## Films with (110) faces: density of states near the Fermi level and work function

This entry lists 9 films with (110) faces together with their density of states near the Fermi level and work function, which I obtained from MS2 calculations in GPAW 26.7.0. Before these calculations I relaxed the structures with PBE.

```
crystal,crystal structure,film,DOS within 0.2 eV of the Fermi level (states/eV per atom),work function (eV)
TiN(110),rock salt,9.0 Å,0.378,3.04
Fe(110),bcc,10.0 Å,1.087,4.85
ZnNi(110),–,"8 Å, Zn at the surface",0.470,4.63
ZnNi2Hg(110),–,"8 Å, Hg at the surface",0.635,4.62
GaCo(110),CsCl type,6.1 Å,0.755,4.87
RhIr(110),Pmmm,6.7 Å,1.412,5.26
TaNb(110),–,"9 Å, Nb at the surface",1.223,4.65
AlPt(110),P2_13,10.4 Å,0.362,4.68
Ta(110),–,"9 Å, Ta at the surface",1.322,4.90
```

In this set the density of states near the Fermi level is lowest for AlPt(110) (0.362 states/eV per atom) and highest for RhIr(110) (1.412 states/eV per atom). As a rule, a higher density of states near the Fermi level goes with a larger work function in this table. An exception I find is ZnNi2Hg(110), whose density of states near the Fermi level (0.635 states/eV per atom) is higher than that of AlPt(110) (0.362 states/eV per atom) while its work function (4.62 eV) is smaller than that of AlPt(110) (4.68 eV). TaNb(110) and GaCo(110) likewise break the pattern. Of the two, TaNb(110) has the higher density of states near the Fermi level, 1.223 states/eV per atom against 0.755 states/eV per atom for GaCo(110). Even so, the work function I obtained for TaNb(110), 4.65 eV, is smaller than the 4.87 eV of GaCo(110).